Crystals that contain tin: elastic constant C44, longitudinal speed of sound, density and shear modulus

Calculations with PET-OMat-S, carried out in UPET, yielded the elastic constant C44, longitudinal speed of sound, density and shear modulus of the 8 crystals that contain tin shown in the table.

| crystal | C44 (GPa) | longitudinal speed of sound (km/s) | density (g/cm³) | shear modulus (GPa) |
|---|---|---|---|---|
| K2WSnO6 (P4/mmm) | 76.86 | 6.6 | 5.9 | 92.0 |
| MnSnO3 (R3c) | 72.24 | 6.4 | 6.0 | 70.2 |
| HfNi2SnO6 (R3) | 73.35 | 5.9 | 7.4 | 73.1 |
| Co3GeSnS2 (R-3m) | 73.50 | 5.1 | 6.9 | 60.8 |
| HfSnC2 (P3m1) | 50.71 | 5.1 | 8.2 | 57.6 |
| CdSnO2 (P4/mmm) | 36.88 | 4.7 | 7.2 | 36.0 |
| CdSn3S4 (Pm-3m) | 16.78 | 4.3 | 5.2 | 27.0 |
| CdSn3Te4 (Pm-3m) | 12.89 | 3.3 | 6.4 | 21.0 |

With 8.2 g/cm³, the density of HfSnC2 is the highest in the table. That of CdSn3S4, 5.2 g/cm³, is the lowest. Within this set, the density gives no clear indication of the shear modulus.